### Calculated values of band gaps for crystals that contain gallium

The table lists the band gaps of 10 crystals that contain gallium, calculated with PBE in VASP. Structure relaxation had been done earlier with LDA. No calculation was needed for the mean atomic mass, which followed from the formula.

| crystal | structure | band gap (eV) | mean atomic mass (u) |
|---|---|---|---|
| AlGaO3 | C2/m | 3.4 | 29 |
| Cs2Ga2Br3F3 | R3m | 2.7 | 70 |
| Sc2AlGaIn2N6 | C2 | 2.3 | 42 |
| BeGaAgS3 | P-1 | 2.1 | 47 |
| Ga3AsP2 | I-4m2 | 1.4 | 58 |
| Lu2GaP3 | P-6m2 | 0.0 | 85 |
| Y2Ga8Co | P4/mmm | 0.0 | 72 |
| GaInSb2 | Pmn2_1 | 0.0 | 107 |
| Sc2GaP3 | P-6m2 | 0.0 | 42 |
| Ga2CoRu | P4/mmm | 0.0 | 75 |

In general, the mean atomic mass was lower where the band gap was larger. Against this, Cs2Ga2Br3F3 had a larger band gap than Sc2GaP3 (2.7 eV and 0.0 eV), while its mean atomic mass was higher (70 u and 42 u). With PBE, calculated band gaps typically fall below measured values.